Below are 7 crystals of space group Imm2 that contain sulfur. Their band gap, volume per atom, density and formation energy were calculated with PBEsol. The program was Quantum ESPRESSO.

| crystal | band gap (eV) | volume per atom (Å³) | density (g/cm³) | formation energy (eV/atom) |
|---|---|---|---|---|
| MgZn2Se2S | 1.692 | 22.4 | 4.3 | -0.892 |
| TaNbCS | 0.000 | 13.2 | 10.0 | -0.752 |
| Cd2HgS3 | 0.405 | 25.0 | 5.8 | -0.476 |
| MgCd2SeS2 | 1.450 | 25.1 | 4.3 | -0.843 |
| ZnCd4Se2S3 | 0.655 | 24.8 | 5.2 | -0.619 |
| BeCd2SeS2 | 1.508 | 21.7 | 4.8 | -0.704 |
| Cd2HgSeS2 | 0.171 | 26.1 | 6.0 | -0.462 |

Crystals with a higher density mostly have a smaller band gap. Compare BeCd2SeS2 with MgCd2SeS2. BeCd2SeS2 has a density of 4.8 g/cm³, MgCd2SeS2 one of 4.3 g/cm³. Still, BeCd2SeS2 has a larger band gap, with 1.508 eV against 1.450 eV.

PBEsol usually gives band gaps that are smaller than measured values.